# Table of Debye temperature and Poisson's ratio for crystals of space group P2/m that contain oxygen

The table lists Debye temperature and Poisson's ratio for 10 crystals of space group P2/m that contain oxygen, calculated with MACE-MPA-0+D3(BJ) in MACE.

| crystal | elastic Debye temperature (K) | Poisson's ratio |
|---|---|---|
| TlCu7O4 | 177.13 | 0.4264 |
| ScInCu2O4 | 363.56 | 0.3738 |
| SrCaLi8B4O12 | 549.60 | 0.3186 |
| BaSrAs4O12 | 465.28 | 0.2892 |
| Mg4ZrSnO8 | 616.51 | 0.2651 |
| ZrSi3O8 | 938.01 | 0.2506 |
| Mg4TiSnO8 | 684.57 | 0.2488 |
| HfSi2GeO8 | 772.02 | 0.2479 |
| Si3SnO8 | 904.45 | 0.2405 |
| Si3GeO8 | 1027.39 | 0.2206 |

Of all entries, TlCu7O4 has the highest Poisson's ratio, 0.4264, and Si3GeO8 the lowest, 0.2206. In general, where the Poisson's ratio is higher, the Debye temperature is lower. Compare ZrSi3O8 (Poisson's ratio 0.2506, Debye temperature 938.01 K) with HfSi2GeO8 (Poisson's ratio 0.2479, Debye temperature 772.02 K). Here the crystal with the higher Poisson's ratio has the higher Debye temperature. The 4 crystals that contain silicon have a mean Poisson's ratio of 0.2399. The others have a mean of 0.3203.